### Calculated electron affinity and band gap of films with (100) faces

Listed are 9 films with (100) faces and their electron affinity and band gap. The calculations used LDA and were carried out in PySCF. The structures come from an earlier relaxation with r2SCAN.

| crystal | crystal structure | film | electron affinity (eV) | band gap (eV) |
|---|---|---|---|---|
| Si3Sn(100) | Pmn2_1 | 4.0 Å, H-capped | 3.063 | 2.03 |
| Pb2SeS(100) | P4/nmm | 4.2 Å | 3.599 | 1.45 |
| SnPb2Se3(100) | I4/mmm | 4.3 Å | 3.779 | 1.24 |
| Al5As3P2(100) | I-4m2 | 7.9 Å | 4.349 | 1.21 |
| Ag3PSe4(100) | Pmn2_1 | 7.8 Å | 4.432 | 1.23 |
| ZrBN2Cl(100) | I-4m2 | 7.8 Å | 4.551 | 2.24 |
| Cd2SeS(100) | P4/nmm | 4.0 Å | 4.617 | 0.79 |
| B3Sb2As(100) | Imm2 | 7.2 Å | 4.767 | 0.43 |
| Ag2S(100) | P4_32_12 | 4.5 Å | 4.804 | 0.43 |

Among these crystals, Ag2S(100) has the largest electron affinity (4.804 eV) and Si3Sn(100) the smallest electron affinity (3.063 eV). In most pairs of crystals, the one with the larger electron affinity has the smaller band gap. ZrBN2Cl(100) and SnPb2Se3(100) go against this. Although ZrBN2Cl(100) has the larger electron affinity of the two (4.551 eV and 3.779 eV), its band gap of 2.24 eV is larger than the 1.24 eV of SnPb2Se3(100).